For 11 crystals that contain tantalum, the elastic constant C13 and density were calculated with MACE-MPA-0 in MACE, and the table gathers the results.

| crystal | C13 (GPa) | density (g/cm³) |
|---|---|---|
| Cs2LaTa2O8 (P4/mmm) | 29 | 6.35 |
| TaAgS3 (R3c) | 57 | 6.30 |
| Ti2TaC2 (P6_3/mmc) | 59 | 7.82 |
| Sr2HfTaO6 (P4/mmm) | 85 | 7.60 |
| Ba2ZrTaO6 (P4/mmm) | 87 | 7.23 |
| TaNbV2C4 (P4/mmm) | 139 | 8.58 |
| TaNbAl2Fe4 (R-3m) | 150 | 8.82 |
| Ta2Ni3Ru2Si8 (R3m) | 161 | 7.13 |
| Ti2TaNbRu4 (P4/mmm) | 179 | 10.54 |
| TaCrN2 (R-3m) | 248 | 11.35 |
| TaW6N7 (R-3) | 303 | 15.52 |

- Crystals with a higher elastic constant C13 tend to have a higher density as well.
- One pair that goes against it is Ta2Ni3Ru2Si8 and Ti2TaC2. Although Ta2Ni3Ru2Si8 has the higher elastic constant C13, 161 GPa compared with 59 GPa, its density of 7.13 g/cm³ is lower than the 7.82 g/cm³ of Ti2TaC2.
- Averaged over the 3 crystals that contain oxygen, the elastic constant C13 comes to 67 GPa. For the others it is 162 GPa.